# Screening of crystals that contain calcium: median optical transition energy, onset of strong absorption and refractive index at 589 nm

Calculations with r2SCAN (shifted to the HSE06 gap) in VASP provided the median optical transition energy, onset of strong absorption and refractive index at 589 nm of 8 crystals that contain calcium, which are presented in the following table.

```
crystal              median optical transition energy (eV)  onset of absorption above 10 per μm (eV)  refractive index at 589 nm
CaWS4 (I4_1/a)                                        4.82                                       2.5                        3.20
Ca2Ag3AuSi2S8 (P2)                                    6.54                                       3.4                        2.63
CaAu2SiS4 (I222)                                      6.60                                       3.4                        2.55
Ca2AgAu3Si2S8 (P2)                                    6.63                                       3.5                        2.54
CaAgAuSiS4 (C2)                                       6.64                                       3.6                        2.55
CaTa2Bi2O9 (I4/mmm)                                   7.96                                       5.0                        2.29
SrCaZr2O6 (P4/mmm)                                    9.75                                       5.8                        2.00
SrCaSn2O6 (P4/mmm)                                   10.47                                       5.5                        1.89
```

On the whole, a higher refractive index at 589 nm is accompanied by a lower median optical transition energy. CaAgAuSiS4 and Ca2AgAu3Si2S8 go against this tendency. CaAgAuSiS4 has the higher refractive index at 589 nm of the two (2.55 against 2.54). Yet its median optical transition energy is higher: 6.64 eV against 6.63 eV. With a refractive index at 589 nm of 3.20, CaWS4 stands at the top of the set. SrCaSn2O6 stands at the bottom, with 1.89.